# Point defects in crystals that contain boron: substitution energy and density of states near the Fermi level

Here we give calculated substitution energy and density of states near the Fermi level for 6 point defects in crystals that contain boron. All values come from LDA runs in CP2K 2026.2.

```
crystal,crystal structure,defect,substitution energy (eV),DOS within 0.4 eV of the Fermi level (states/eV per atom)
Al3Ga4BAs4N4,P3m1,"Sb-doped, cell of 32 atoms",1.775,0.2
YB4,P4/mbm,"F-doped, cell of 40 atoms",1.468,0.1
VB2,P6/mmm,"Mo-doped, cell of 24 atoms",1.456,0.4
LaNiBN,P4/nmm,"Al-doped, cell of 32 atoms",0.887,0.4
ScB2,P6/mmm,"O-doped, cell of 24 atoms",-1.107,0.3
AlBSb2,R3m,"Zn-doped, cell of 28 atoms",-1.763,0.1
```

Comparing density of states near the Fermi level with substitution energy across the table reveals no clear pattern.